## Poisson's ratio, band gap and volume per atom for a set of crystals that contain fluorine

The table lists 6 crystals that contain fluorine with their Poisson's ratio, band gap and volume per atom, all calculated with PBEsol in SIESTA 5.4.2.

| crystal | structure | Poisson's ratio | band gap (eV) | volume per atom (Å³) |
|---|---|---|---|---|
| BiF3 | ReO3 type | 0.344 | 2.9 | 23.674 |
| CaPb3F8 | Pm-3m | 0.342 | 4.5 | 16.224 |
| KCdF3 | cubic perovskite | 0.328 | 3.0 | 16.977 |
| Ca3PbF8 | Pm-3m | 0.321 | 5.0 | 14.333 |
| CuSnPF | P4/mmm | 0.293 | 0.0 | 17.091 |
| AlF3 | ReO3 type | 0.232 | 7.4 | 11.878 |

The volume per atom ranges from 11.878 Å³ for AlF3 up to 23.674 Å³ for BiF3. As a tendency, the crystals with the larger band gaps are those with the smaller volumes per atom, with some exceptions. One case against the tendency: BiF3 has a band gap of 2.9 eV and CuSnPF one of 0.0 eV, but the volume per atom of BiF3 (23.674 Å³) is larger than that of CuSnPF (17.091 Å³).